# Copper-doped crystals, density of states near the Fermi level and change in volume per atom from calculation

The table lists the calculated density of states near the Fermi level and change in volume per atom of 9 copper-doped crystals, obtained with HSEsol in the unnamed plane-wave code.

| crystal | crystal structure | defect | DOS within 0.4 eV of the Fermi level (states/eV per atom) | change in volume (%) |
|---|---|---|---|---|
| Nb3Pt | Pm-3n | Cu-doped, cell of 32 atoms | 0.78 | -0.5 |
| V3Co | Pm-3n | Cu-doped, cell of 32 atoms | 0.63 | 0.6 |
| AlRu | CsCl type | Cu-doped, cell of 32 atoms | 0.60 | -0.4 |
| In2Ag | I4/mcm | Cu-doped, cell of 24 atoms | 0.32 | -1.4 |
| Ag3Au | I4/mmm | Cu-doped, cell of 32 atoms | 0.23 | -0.8 |
| AlCo2Si2 | P-3m1 | Cu-doped, cell of 30 atoms | 0.19 | 1.2 |
| FeCo2Si | Heusler | Cu-doped, cell of 32 atoms | 0.16 | 0.4 |
| Pd2Si | P-62m | Cu-doped, cell of 27 atoms | 0.14 | -0.7 |
| Ba3Zn2Au2P4 | P-3m1 | Cu-doped, cell of 44 atoms | 0.06 | -0.4 |

Among these crystals the density of states near the Fermi level is highest for Cu-doped Nb3Pt (0.78 states/eV per atom) and lowest for Cu-doped Ba3Zn2Au2P4 (0.06 states/eV per atom). Across the table, change in volume per atom does not follow density of states near the Fermi level in any evident way. For the 3 crystals that contain silicon, the mean density of states near the Fermi level is 0.16 states/eV per atom, against 0.44 states/eV per atom for the others.